For this exercise we calculated the densities of states near the Fermi level of 12 crystals that contain silicon with PBE, using FLEUR, and collected the results in the table. The crystal structures had been relaxed with PBEsol before these calculations. Unlike the other values, the mean atomic mass needs no calculation beyond the formula.

| crystal | mean atomic mass (u) | DOS within 0.2 eV of the Fermi level (states/eV per atom) |
|---|---|---|
| AgSiB (P6_3/mmc) | 49 | 0.14 |
| Pt2SiGe (Pmc2_1) | 123 | 0.23 |
| Ta2Si3Ge (P4mm) | 86 | 0.27 |
| NiIrSi2 (Pmm2) | 77 | 0.29 |
| PdPt2RuSi2Ge2 (Pm) | 100 | 0.29 |
| Ni4SiGe (C2/m) | 56 | 0.39 |
| HfSi2N3 (I4/mmm) | 46 | 0.44 |
| HfNb3Si4 (Pmmm) | 71 | 0.46 |
| ZrTiSi2 (P2/m) | 49 | 0.49 |
| Ti2GaSi (P6_3/mmc) | 48 | 0.57 |
| VSi2 (P6_422) | 36 | 0.58 |
| CoMoSi4 (Cmmm) | 45 | 0.59 |

In most cases, the crystal with the higher mean atomic mass has the lower density of states near the Fermi level. NiIrSi2 and AgSiB go against this. The mean atomic mass is higher for NiIrSi2 (77 u) than for AgSiB (49 u), whereas the density of states near the Fermi level of NiIrSi2, 0.29 states/eV per atom, is higher than that of AgSiB, 0.14 states/eV per atom.

Among the crystals that contain germanium, 4 in number, the density of states near the Fermi level averages 0.29 states/eV per atom. The other crystals average 0.45 states/eV per atom. The density of states near the Fermi level is highest for CoMoSi4, at 0.59 states/eV per atom, and lowest for AgSiB, at 0.14 states/eV per atom.